# Calculated volume per atom and formation energy of crystals that contain aluminium

Below, the volume per atom and formation energy are listed for 16 crystals that contain aluminium. These values were obtained from calculations with PBE in VASP.

```
crystal        structure  volume per atom (Å³)  formation energy (eV/atom)
SrZrAl2O6         P4/mmm                 10.29                       −2.93
Y2AlInN4           P-4m2                 15.22                       −0.93
V8Al2C3N3           P3m1                 10.49                       −0.75
Ba2Al4CoPd4         Cmce                 20.31                       −0.62
Al3Co2Ni           P-3m1                 11.84                       −0.60
Al3InP4              R3m                 22.15                       −0.51
Al6GaAs6P            R3m                 23.16                       −0.48
Al3Ga3P5N             Cm                 19.12                       −0.45
Al3GaAs2N2          Fmm2                 16.31                       −0.45
Hf3AlNi2           Fd-3m                 16.73                       −0.45
Al2Ga3In3N8         P3m1                 13.04                       −0.40
Al3Ga3Sb3As2P       P31m                 26.12                       −0.27
Al7Pt               Cmmm                 15.90                       −0.23
Al4CoCu           P4/mmm                 15.65                       −0.22
CrAlNi              Amm2                 13.17                       −0.12
Al4Cu               C2/m                 15.43                       −0.05
```

In this table, the volume per atom does not follow the formation energy in any clear way. Averaged over the 4 crystals that contain phosphorus, the volume per atom comes to 22.64 Å³. The other crystals give a mean of 14.53 Å³.